The table below covers 9 crystals of three elements. The Poisson's ratio and shear modulus in it were calculated with PBEsol, using the unnamed plane-wave code.

\begin{tabular}{lrr}
\hline
crystal & Poisson's ratio & shear modulus (GPa) \\
\hline
VMoN2 (Pnnm) & 0.24 & 233.0 \\
TiNb2N3 (P-6m2) & 0.24 & 200.5 \\
Al2PtRu (P4/mmm) & 0.28 & 112.9 \\
Mo2SiC (Pmm2) & 0.33 & 95.5 \\
ThTeO (P4/nmm) & 0.24 & 62.4 \\
Ga5AsP4 (Cm) & 0.24 & 51.0 \\
Zn3GaN4 (P-43m) & 0.37 & 42.9 \\
Zr2N2O (I4/mmm) & 0.39 & 38.8 \\
Mg2Cd3Se5 (I-4m2) & 0.36 & 15.1 \\
\hline
\end{tabular}

A crystal with a higher shear modulus here usually has a lower Poisson's ratio, though it isn't a strict rule. Not every crystal fits, though. Al2PtRu has a shear modulus of 112.9 GPa against 51.0 GPa for Ga5AsP4, but its Poisson's ratio, at 0.28, is higher than the 0.24 of Ga5AsP4. Among these crystals, VMoN2 has the highest shear modulus, 233.0 GPa, while Mg2Cd3Se5 has the lowest, 15.1 GPa.